The following table gives the density and band gap for 9 crystals of space group C2. The values are results of PBEsol calculations run in Quantum ESPRESSO 7.5.

| crystal | density (g/cm³) | band gap (eV) |
|---|---|---|
| NaLi2AgH8N4 | 2.234 | 2.186 |
| Al3As2PO12 | 3.067 | 4.148 |
| SiGeSn2Se4S4 | 4.060 | 1.553 |
| Ge2CO6 | 4.196 | 3.682 |
| V2FeCuO7 | 4.306 | 0.000 |
| Mg4Hg2Te4SeS | 5.040 | 0.930 |
| In5Sb2As3 | 5.656 | 0.000 |
| Cd4Hg2Te4SeS | 6.412 | 0.000 |
| InHgH2O2 | 7.417 | 0.000 |

Ordering the crystals by band gap shows that the density mostly runs the other way. Those with a larger band gap usually have a lower density. Against this tendency, Al3As2PO12 has a larger band gap than NaLi2AgH8N4 (4.148 eV and 2.186 eV) but a higher density (3.067 g/cm³ and 2.234 g/cm³). Separating out the 3 crystals that contain mercury gives a mean band gap of 0.310 eV for this subset and 1.928 eV for the others.